### Calculated minimum direct gaps of crystals that contain calcium

We look at 8 crystals that contain calcium. The table gives their minimum direct gaps. The values were calculated in VASP with r2SCAN. Before these calculations, the structures had been relaxed with LDA. Unlike the other values, the mean atomic mass follows directly from the formula.

| crystal | structure | mean atomic mass (u) | minimum direct gap (eV) |
|---|---|---|---|
| Ca2TaSbO6 | I4/m | 47.9 | 1.625 |
| Ba2SrCaTi4O12 | I4/mmm | 39.3 | 2.356 |
| CaTi2PbO6 | P4/mmm | 43.9 | 2.590 |
| BaCaTi2O6 | P4/mmm | 36.9 | 2.622 |
| BaCaTi2O6 | Pm | 36.9 | 2.650 |
| BaCaZr2O6 | P4/mmm | 45.6 | 4.141 |
| CaMg3O8 | R-3 | 20.1 | 4.143 |
| BaCaHf2O6 | P4/mmm | 63.0 | 4.551 |

Is the minimum direct gap related to the mean atomic mass here? The table shows no clear link. Consider BaCaTi2O6 (P4/mmm) 2.622 eV, BaCaZr2O6 4.141 eV, BaCaHf2O6 4.551 eV. Only one element is replaced, by the next one down the group. The minimum direct gap goes up every time.